## Point defects in crystals that contain cobalt: maximum atomic spin moment and density of states near the Fermi level

Below are 7 point defects in crystals that contain cobalt with their maximum atomic spin moment and density of states near the Fermi level. The values come from calculations with PW91, run in SIESTA. Before these calculations, the structures were relaxed with PBEsol.

```json
[
  {"crystal": "Al3CoNi", "crystal structure": "R3m", "defect": "14.3% Zn", "max. spin moment of an atom (μB)": 1.22, "DOS within 0.4 eV of the Fermi level (states/eV per atom)": 0.8},
  {"crystal": "BeCo2Si", "crystal structure": "Heusler", "defect": "Co-on-Be antisite, cell of 32 atoms", "max. spin moment of an atom (μB)": 1.02, "DOS within 0.4 eV of the Fermi level (states/eV per atom)": 0.6},
  {"crystal": "FeCo4Ni", "crystal structure": "P3m1", "defect": "6.25% Ga, +1% biaxial strain in the (0001) plane", "max. spin moment of an atom (μB)": 2.44, "DOS within 0.4 eV of the Fermi level (states/eV per atom)": 1.0},
  {"crystal": "Fe2CoNi3B6", "crystal structure": "Amm2", "defect": "Pd-doped, cell of 24 atoms", "max. spin moment of an atom (μB)": 1.22, "DOS within 0.4 eV of the Fermi level (states/eV per atom)": 0.4},
  {"crystal": "CoNi3PdPt3", "crystal structure": "P-4m2", "defect": "8.33% Cu", "max. spin moment of an atom (μB)": 1.91, "DOS within 0.4 eV of the Fermi level (states/eV per atom)": 1.2},
  {"crystal": "Al2CoAg", "crystal structure": "P4/mmm", "defect": "Ag vacancy, cell of 31 atoms", "max. spin moment of an atom (μB)": 0.55, "DOS within 0.4 eV of the Fermi level (states/eV per atom)": 0.4},
  {"crystal": "LiCoAs", "crystal structure": "P4/nmm", "defect": "As-on-Li antisite, cell of 24 atoms", "max. spin moment of an atom (μB)": 0.16, "DOS within 0.4 eV of the Fermi level (states/eV per atom)": 0.6}
]
```

Crystals with a larger maximum atomic spin moment mostly have a higher density of states near the Fermi level. Pd-doped Fe2CoNi3B6 is an exception. Its maximum atomic spin moment is larger than that of the As-on-Li antisite in LiCoAs (1.22 μB against 0.16 μB). But its density of states near the Fermi level is lower: 0.4 states/eV per atom against 0.6 states/eV per atom.

The maximum atomic spin moment ranges from 0.16 μB for the As-on-Li antisite in LiCoAs to 2.44 μB for FeCo4Ni with 6.25% Ga. Split the table into the 4 crystals that contain nickel and the rest. The mean maximum atomic spin moment is 1.70 μB for the first group and 0.58 μB for the second.